This table reports calculated mean nearest-neighbour distance and formation energy for 9 crystals that contain silver. The calculations used PET-OMAD-S in UPET 0.3.1. The mean atomic mass follows from the formula alone and was not calculated.

```
crystal,structure,mean nearest-neighbour distance (Å),mean atomic mass (u),formation energy (eV/atom)
BeAg2SiS4,P1,2.1883,47.6,-0.54
CuAgSn,I4mm,2.7196,96.7,0.07
Mg5Ag,R32,3.0508,38.2,-0.06
Cu3Ag3Sn2,P4mm,2.7254,94.0,0.07
TiAgPtRu,F-43m,2.6890,113.0,-0.20
CdCu2Ag,P4/mmm,2.7201,86.8,0.06
AgSn,R-3m,2.9198,113.3,0.03
Hf4ZnAlGa5Ag,P-1,2.7152,105.2,-0.40
LuAg2B6,Cmmm,2.0042,50.6,0.14
```

No clear relation between formation energy and mean nearest-neighbour distance is apparent in this table.

These calculations do not settle whether all the crystals considered can be made, and several exist only on paper.